Calculated band gap, effective electron mass and mean nearest-neighbour distance for crystals of space group R-3m that contain nitrogen

Below are the band gap, effective electron mass and mean nearest-neighbour distance of 13 crystals of space group R-3m that contain nitrogen. All values were calculated with PBE in VASP.

```
crystal,band gap (eV),electron mass (mₑ),mean nearest-neighbour distance (Å)
Ti3Si3N8,1.06,0.6,1.9184
ZrSi5N8,1.59,0.5,1.8533
Sc2Al2InN5,0.90,0.4,2.1664
Sc4InN5,0.48,0.4,2.2677
YSc3Al4N8,0.73,0.4,2.1368
Al3Ga2N5,2.01,0.4,2.0673
Hf5SnN8,1.48,0.3,2.1146
YSc2Al2N5,0.46,0.3,2.1905
Sc4GaN5,0.37,0.3,2.2305
GaAlN2,2.14,0.3,2.0711
Al3Ga4InN8,1.16,0.3,2.1055
Hf5GeN8,0.60,0.3,2.0939
AlIn4N5,0.39,0.1,2.2765
```

- The band gap and the mean nearest-neighbour distance tend to move in opposite directions: a larger band gap usually goes with a smaller mean nearest-neighbour distance.
- An exception is Sc2Al2InN5, whose band gap of 0.90 eV is larger than that of Hf5GeN8 (0.60 eV), while its mean nearest-neighbour distance, 2.1664 Å, is larger than that of Hf5GeN8, 2.0939 Å.
- The tendency also fails for Hf5SnN8 and Ti3Si3N8. Although Hf5SnN8 has the larger band gap, 1.48 eV against 1.06 eV for Ti3Si3N8, its mean nearest-neighbour distance of 2.1146 Å is larger than that of Ti3Si3N8, which is 1.9184 Å.
- The band gap ranges from 0.37 eV for Sc4GaN5 to 2.14 eV for GaAlN2.
- For the 5 crystals that contain scandium, the mean band gap comes to 0.59 eV. The remaining crystals have a mean of 1.30 eV.